## Change in volume per atom and distance to the site's neighbours of point defects in crystals that contain carbon

The 14 point defects in crystals that contain carbon in the following table were each treated with PBE in the unnamed plane-wave code, and the table shows the calculated change in volume per atom and distance to the site's neighbours.

```
crystal     crystal structure                                                                defect  change in volume (%)  mean distance to neighbours (Å)
LaNbInC                P6_3mc                                                              12.5% Al                 -0.81                             3.43
Ta2NbC3                 P-3m1                                            Ti-doped, cell of 24 atoms                 -0.75                             2.22
HfTa2C3                  Immm                                             P-doped, cell of 30 atoms                  2.99                             2.43
Si5Ge3SnC3                 Cm                                                               8.33% P                 -0.27                             2.38
Si5GeC4                   I-4                                            Sn-doped, cell of 40 atoms                  2.34                             2.18
Cd2AgCCl                 P4mm                                            Hg-doped, cell of 30 atoms                  0.84                             2.16
Nb3CN2                   Amm2                                                               6.67% V                 -1.22                             2.19
Nb2CN                    R-3m                                                              12.5% Ti                 -1.39                             2.19
Hf5NbCN5                 P3m1                                            Zr-doped, cell of 36 atoms                  0.18                             2.31
Zr3Ta2C5                 R-3m                                                                 20% N                 -1.34                             2.32
Zr3TiWC5                  R3m                                                              11.1% Hf                 -0.19                             2.30
TaNbC                    C2/m  N-doped, +1.5% biaxial strain in the (11-20) plane, cell of 24 atoms                 -0.21                             2.21
Si10GeC                    Cm                                             P-doped, cell of 36 atoms                 -0.52                             2.38
TaNbC2                   R-3m                                            Mo-doped, cell of 28 atoms                 -0.51                             2.25
```

Knowing the change in volume per atom of a crystal in this table tells us little about its distance to the site's neighbours. Of the crystals in the table, LaNbInC with 12.5% Al has the largest distance to the site's neighbours (3.43 Å) and Hg-doped Cd2AgCCl the smallest distance to the site's neighbours (2.16 Å).